For 15 crystals of two elements, the Young's modulus and density were calculated with PET-OMat-S using UPET. The results are given below. No calculation is involved in the mean atomic mass, which is determined by the formula.

```
crystal	Young's modulus (GPa)	mean atomic mass (u)	density (g/cm³)
NaIn3 (Fm-3m)	12.13	92	5.7
SrLi4 (P6_3/mmc)	16.27	23	1.4
Mg3Sb2 (P-3m1)	38.99	63	4.0
SiSn (rock salt)	47.31	73	5.4
Au2As3 (C2/m)	48.74	124	8.9
MnCd (CsCl type)	64.95	84	7.7
GaSb (Immm)	70.92	96	6.6
MnZn6 (Cmmm)	102.72	64	6.9
Cu7W (Fm-3m)	112.79	79	10.3
TaAs (rock salt)	124.78	128	11.6
TaMo2 (P4/mmm)	225.30	124	12.5
TaMo2 (CdI2 type)	232.47	124	12.5
TaW3 (Ama2)	269.54	183	18.0
TiO2 (rutile)	281.98	27	4.1
W6Mo (Fmmm)	357.88	171	17.6
```

The highest Young's modulus in the table belongs to W6Mo, at 357.88 GPa. The lowest Young's modulus belongs to NaIn3, at 12.13 GPa. Crystals with a higher Young's modulus tend to have a higher density. The tendency does not hold for TiO2 and Au2As3. Although TiO2 has the higher Young's modulus, 281.98 GPa compared with 48.74 GPa, its density of 4.1 g/cm³ is lower than the 8.9 g/cm³ of Au2As3. Crystals that contain molybdenum, 3 in number, average a Young's modulus of 271.88 GPa. The rest average 99.26 GPa.